### Calculated formation energies of crystals that contain zirconium

For 11 crystals that contain zirconium, the formation energies were calculated with PBEsol. The calculations were run in VASP 6.6.1, and the results are collected in the table below. The mean atomic mass is not a calculated result. It follows directly from the chemical formula.

```
crystal                formation energy (eV/atom)  mean atomic mass (u)
ZrTa2Si9C12 (P31m)                          -0.05                    35
Y3ZrB8 (P6/mmm)                             -0.73                    37
Sc2ZrPbO6 (P2_1/c)                          -2.88                    48
Zr2TiSnS8 (C2/m)                            -1.17                    50
ZrHf2NbO8 (Amm2)                            -3.31                    56
Zr2SeS3 (Imm2)                              -1.51                    60
ZrSi (zinc blende)                           0.48                    60
ZrHf2Ti2N5 (R3m)                            -1.94                    61
BaZrNbPbO6 (P4_2/mmc)                       -2.75                    62
Zr2Ta3C5 (R-3m)                             -0.79                    79
ZrGe (Pnma)                                 -0.90                    82
```

Knowing the mean atomic mass of a crystal in this table says little about its formation energy.